# Calculated maximum atomic spin moment and mean nearest-neighbour distance for crystals that contain fluorine

The table lists maximum atomic spin moment and mean nearest-neighbour distance for 9 crystals that contain fluorine, calculated at the rev-vdW-DF2 level with VASP.

| crystal | structure | max. spin moment of an atom (μB) | mean nearest-neighbour distance (Å) |
|---|---|---|---|
| MnSiF6 | P4/mmm | 4.3 | 1.8023 |
| MnOF | Pnma | 3.7 | 1.9002 |
| NiSb2F12 | P-1 | 1.7 | 1.9290 |
| CrSb2F12 | P-1 | 3.2 | 1.9391 |
| Na2Co3F8 | R-3m | 2.7 | 2.0770 |
| Co3Ag2F8 | R-3m | 2.7 | 2.0972 |
| NiBrF | R3m | 1.5 | 2.2613 |
| MoSbF | P-6m2 | 1.7 | 2.5357 |
| MoBiF | P-6m2 | 1.8 | 2.5901 |

Among these crystals, the largest maximum atomic spin moment belongs to MnSiF6 and the smallest maximum atomic spin moment to NiBrF. The mean nearest-neighbour distance tends to run against the maximum atomic spin moment: a larger maximum atomic spin moment usually comes with a smaller mean nearest-neighbour distance. Co3Ag2F8 and NiSb2F12 go against this tendency: Co3Ag2F8 has the larger maximum atomic spin moment (2.7 μB against 1.7 μB), yet its mean nearest-neighbour distance is larger (2.0972 Å against 1.9290 Å).